For 12 crystals that contain scandium, the band gaps were determined by calculation. The method was PBEsol and the code was GPAW. The calculations employ structures relaxed in advance with r2SCAN. The column for mean atomic mass is taken from the formula and is not a result of the calculations.

| crystal | band gap (eV) | mean atomic mass (u) |
|---|---|---|
| ScH2 (fluorite) | 0.0 | 16 |
| Sc2AlN3 (C2/m) | 0.4 | 26 |
| Sc2O3 (Pbcn) | 3.5 | 28 |
| Sc4Ga2Ge3O15 (Cc) | 3.6 | 32 |
| ScAl2Ga3N6 (Cm) | 2.7 | 33 |
| ScNbO4 (Cmmm) | 2.1 | 34 |
| ScP2S4Cl (P4/mmm) | 0.0 | 34 |
| MgSc2S4 (spinel) | 1.4 | 35 |
| ScInO3 (Pna2_1) | 2.7 | 42 |
| ScInCu2O4 (C2/m) | 1.2 | 44 |
| ScAgS2 (P3m1) | 1.4 | 54 |
| CsScHf2O6 (Amm2) | 3.4 | 63 |

The mean band gap is 2.8 eV for the 6 crystals that contain oxygen and 1.0 eV for all others. The data provide no clear evidence of a correlation between the mean atomic mass and the band gap.